Computed Poisson's ratio and density of selected crystals of two elements

Calculations were carried out with VASP at the rev-vdW-DF2 level for 8 crystals of two elements. The Poisson's ratio and density obtained are listed below. The column for the mean atomic mass is given by the formula and does not depend on the calculations.

| crystal | mean atomic mass (u) | Poisson's ratio | density (g/cm³) |
|---|---|---|---|
| HS (P4_12_12) | 16.53 | 0.2780 | 1.759 |
| GeSe (P6_3mc) | 75.80 | 0.2290 | 5.235 |
| GaTe (R3m) | 98.66 | 0.2327 | 5.342 |
| CdSe (wurtzite) | 95.69 | 0.3736 | 5.452 |
| PbSe (P6_3mc) | 143.09 | 0.2818 | 7.433 |
| CuTe (NiAs type) | 95.57 | 0.3894 | 7.722 |
| Bi2O3 (Fd-3m) | 93.19 | 0.2954 | 8.696 |
| AlIr (CsCl type) | 109.60 | 0.3282 | 13.400 |

Among the crystals listed, the Poisson's ratio is highest for CuTe, at 0.3894, and lowest for GeSe, at 0.2290. A higher Poisson's ratio is, in most cases, accompanied by a higher density. Not every pair fits. For CdSe the Poisson's ratio is 0.3736 and the density is 5.452 g/cm³. For Bi2O3 they are 0.2954 and 8.696 g/cm³. The density of CdSe is lower, although its Poisson's ratio is higher. The Poisson's ratio of HS, 0.2780, is close to that of PbSe, 0.2818. The density, however, is 1.759 g/cm³ for HS and 7.433 g/cm³ for PbSe.